# Computed density, minimum optical phonon frequency and maximum zone-centre phonon frequency without LO shift for a set of crystals of space group Pmm2

Calculations with PET-OMAD-S in UPET supply the density, minimum optical phonon frequency and maximum zone-centre phonon frequency without LO shift of the 8 crystals of space group Pmm2 shown below. The column of mean atomic mass is derived from the chemical formulae rather than from the calculations.

| crystal | density (g/cm³) | min. optical phonon at Γ (cm⁻¹) | mean atomic mass (u) | max. phonon at Γ, no LO shift (cm⁻¹) |
|---|---|---|---|---|
| Zn3Pt3Sb2 | 12.6 | 37.2 | 128.11 | 201.79 |
| TaNbC2 | 10.9 | 114.0 | 74.47 | 543.09 |
| TiNbCu6 | 8.5 | 95.7 | 65.26 | 268.13 |
| ZrMoSnC | 7.0 | 38.6 | 79.47 | 664.72 |
| ZrWPBr | 6.7 | -36.9 | 96.49 | 406.08 |
| ZrNb3Si4 | 6.2 | 69.0 | 60.29 | 431.00 |
| Mg6GaSb | 3.2 | 63.5 | 42.16 | 244.15 |
| Mg3SbP | 3.0 | 70.5 | 45.13 | 320.97 |

The maximum zone-centre phonon frequency without LO shift and the minimum optical phonon frequency do not appear to be related in any systematic way here. By convention, an imaginary phonon frequency is reported in the table as a negative value. A structure that shows one is not stable in this form.